The following table contains density of states near the Fermi level and work function for 9 films with (101) faces. The values were calculated with VASP 6.6.1 at the optB86b-vdW level. All crystal structures had first been relaxed with PBEsol before the values were calculated.

| crystal | crystal structure | film | DOS within 0.2 eV of the Fermi level (states/eV per atom) | work function (eV) |
|---|---|---|---|---|
| Th8La2Al5(101) | – | 11 Å, La at the surface | 1.23 | 3.082 |
| NbRh(101) | – | 11 Å, Nb at the surface | 0.74 | 4.481 |
| ZrGeSb(101) | P4/nmm | 13.8 Å | 0.36 | 4.662 |
| Re2Si(101) | I4/mmm | 11.1 Å | 0.70 | 4.615 |
| LaCo2As2(101) | I4/mmm | 3.7 Å | 0.94 | 4.712 |
| Fe2B(101) | I4/mcm | 6.4 Å | 0.87 | 4.543 |
| CuO(101) | P4_2/mmc | 10.1 Å | 0.60 | 5.606 |
| Ta2Nb3Rh5(101) | – | 11 Å, Ta at the surface | 0.67 | 4.671 |
| Th2Al(101) | – | 11 Å, Th at the surface | 1.27 | 3.438 |

Where the work function is larger, the density of states near the Fermi level is, as a rule, lower. Against this trend, the density of states near the Fermi level of LaCo2As2(101) (0.94 states/eV per atom) is higher than that of Re2Si(101) (0.70 states/eV per atom), even though the work function of LaCo2As2(101) (4.712 eV) is larger than that of Re2Si(101) (4.615 eV). A close match in the work function is found between ZrGeSb(101) and LaCo2As2(101) (4.662 eV and 4.712 eV). Their densities of states near the Fermi level, 0.36 states/eV per atom and 0.94 states/eV per atom, are clearly apart.